For 18 crystals that contain germanium, the minimum direct gaps given below were calculated at the PBEsol level using GPAW 26.7.0. The geometries were not optimised in these runs but taken from relaxations performed with PBE. Unlike the other columns, the mean atomic mass is determined by the formula alone.

<table>
<tr><th>crystal</th><th>structure</th><th>mean atomic mass (u)</th><th>minimum direct gap (eV)</th></tr>
<tr><td>Si3Ge4Sn</td><td>P-4m2</td><td>61.69</td><td>0.254</td></tr>
<tr><td>GeSnO4</td><td>P-42_1m</td><td>42.56</td><td>0.596</td></tr>
<tr><td>Si3Ge</td><td>P3m1</td><td>39.22</td><td>0.623</td></tr>
<tr><td>GeSnO4</td><td>P2_12_12</td><td>42.56</td><td>0.989</td></tr>
<tr><td>HfSi2GeO8</td><td>I-4m2</td><td>36.27</td><td>1.231</td></tr>
<tr><td>HfGe2N4</td><td>Pm</td><td>54.25</td><td>1.304</td></tr>
<tr><td>SiGe</td><td>zinc blende</td><td>50.36</td><td>1.337</td></tr>
<tr><td>SiGe2SnO8</td><td>P-1</td><td>35.00</td><td>1.401</td></tr>
<tr><td>TiGe3O8</td><td>Immm</td><td>32.81</td><td>1.533</td></tr>
<tr><td>ZrGe2SnO6</td><td>P4/mmm</td><td>45.12</td><td>1.535</td></tr>
<tr><td>CsGeCl3</td><td>R3m</td><td>62.38</td><td>1.956</td></tr>
<tr><td>SiGe5N8</td><td>I-4</td><td>35.95</td><td>2.041</td></tr>
<tr><td>SiGeSn2O8</td><td>R3m</td><td>38.84</td><td>2.177</td></tr>
<tr><td>Si3Ge2SnN8</td><td>Pm</td><td>32.88</td><td>2.373</td></tr>
<tr><td>Si2GeC3</td><td>P6_3mc</td><td>27.47</td><td>3.128</td></tr>
<tr><td>Si2GeN4</td><td>Cc</td><td>26.40</td><td>3.307</td></tr>
<tr><td>Li8SiGeO8</td><td>Amm2</td><td>15.79</td><td>4.382</td></tr>
<tr><td>Zr3SiGe2O12</td><td>P2</td><td>35.50</td><td>4.559</td></tr>
</table>

The largest minimum direct gap in the table belongs to Zr3SiGe2O12 (4.559 eV). The smallest belongs to Si3Ge4Sn (0.254 eV). As a rule, though not without exception, the crystals with a larger minimum direct gap show a lower mean atomic mass. The tendency does not hold for CsGeCl3 and Si3Ge. Although CsGeCl3 has a larger minimum direct gap (1.956 eV, against 0.623 eV for Si3Ge), its mean atomic mass of 62.38 u is higher than the 39.22 u of Si3Ge. It should be borne in mind that such calculations do not show whether every crystal listed can be synthesised. Some are known only as computed structures.